**Crystals that contain nickel: density and mean nearest-neighbour distance**

Values of density and mean nearest-neighbour distance for 9 crystals that contain nickel follow. They were calculated with MACE-MPA-0 in MACE 0.3.16.

```
crystal,density (g/cm³),mean nearest-neighbour distance (Å)
TiNiCu6 (Pmm2),8.134,2.54
NiMoP2 (P-3m1),6.744,2.33
NiPtRu3Si5 (P4mm),9.142,2.52
ScVNi3N5 (Amm2),4.051,1.79
VCoNi3Pd3 (P-4m2),9.678,2.60
ZnBe2Al2Ni (Pm),4.124,2.27
InCoNi (P3m1),8.721,2.52
CdNiO2 (Fd-3m),7.369,2.21
Co2Ni3Cu (Cm),8.905,2.46
```

Where the density is higher, the mean nearest-neighbour distance is mostly larger as well. The trend does not hold for Co2Ni3Cu and TiNiCu6. Co2Ni3Cu has the higher density, 8.905 g/cm³ against 8.134 g/cm³, but its mean nearest-neighbour distance is smaller, 2.46 Å against 2.54 Å. The density hardly separates ScVNi3N5 (4.051 g/cm³) from ZnBe2Al2Ni (4.124 g/cm³), while the mean nearest-neighbour distance does, at 1.79 Å and 2.27 Å.